## Worked example: shear modulus and mean nearest-neighbour distance of crystals that contain oxygen

Consider the 12 crystals that contain oxygen in the table below, whose shear modulus and mean nearest-neighbour distance have been obtained from MACE-MPA-0 calculations run in MACE 0.3.16. The mean atomic mass is fixed by the formula, so it is not among the calculated results.

```json
[
  {"crystal": "MgP2O6 (P4_2/mnm)", "shear modulus (GPa)": 162, "mean nearest-neighbour distance (Å)": 1.74, "mean atomic mass (u)": 20.25},
  {"crystal": "ScAlO3 (Cc)", "shear modulus (GPa)": 44, "mean nearest-neighbour distance (Å)": 1.82, "mean atomic mass (u)": 23.99},
  {"crystal": "BaZrAl2O6 (P2_1/c)", "shear modulus (GPa)": 62, "mean nearest-neighbour distance (Å)": 1.89, "mean atomic mass (u)": 37.85},
  {"crystal": "SiGeSn2O8 (I-4)", "shear modulus (GPa)": 49, "mean nearest-neighbour distance (Å)": 1.80, "mean atomic mass (u)": 38.84},
  {"crystal": "ZrO2 (Pbca)", "shear modulus (GPa)": 61, "mean nearest-neighbour distance (Å)": 2.08, "mean atomic mass (u)": 41.07},
  {"crystal": "Zn2SO (P4/mmm)", "shear modulus (GPa)": 50, "mean nearest-neighbour distance (Å)": 2.33, "mean atomic mass (u)": 44.70},
  {"crystal": "K3Ta2NbO9 (P4/mmm)", "shear modulus (GPa)": 109, "mean nearest-neighbour distance (Å)": 2.18, "mean atomic mass (u)": 47.74},
  {"crystal": "La2TiGaO6 (P4/mmm)", "shear modulus (GPa)": 86, "mean nearest-neighbour distance (Å)": 2.12, "mean atomic mass (u)": 49.14},
  {"crystal": "CdCu2SnO4 (P312)", "shear modulus (GPa)": 30, "mean nearest-neighbour distance (Å)": 1.94, "mean atomic mass (u)": 52.78},
  {"crystal": "CsTiSeO (Pmm2)", "shear modulus (GPa)": 8, "mean nearest-neighbour distance (Å)": 2.36, "mean atomic mass (u)": 68.94},
  {"crystal": "SnPb5O8 (P4_22_12)", "shear modulus (GPa)": 15, "mean nearest-neighbour distance (Å)": 2.17, "mean atomic mass (u)": 91.62},
  {"crystal": "Cs6I4O (R-3c)", "shear modulus (GPa)": 5, "mean nearest-neighbour distance (Å)": 3.28, "mean atomic mass (u)": 120.10}
]
```

The shear modulus is highest for MgP2O6, at 162 GPa, and lowest for Cs6I4O, at 5 GPa. The mean atomic mass and the shear modulus tend to move in opposite directions: where the mean atomic mass is higher, the shear modulus is usually lower.

One exception is K3Ta2NbO9 compared with ScAlO3. Its mean atomic mass of 47.74 u exceeds the 23.99 u of ScAlO3, while its shear modulus of 109 GPa is higher than the 44 GPa of ScAlO3. Once more the tendency fails for La2TiGaO6 and SiGeSn2O8. Of the two, La2TiGaO6 shows the higher mean atomic mass, 49.14 u against 38.84 u, but La2TiGaO6's shear modulus of 86 GPa is higher than the value of 49 GPa obtained for SiGeSn2O8.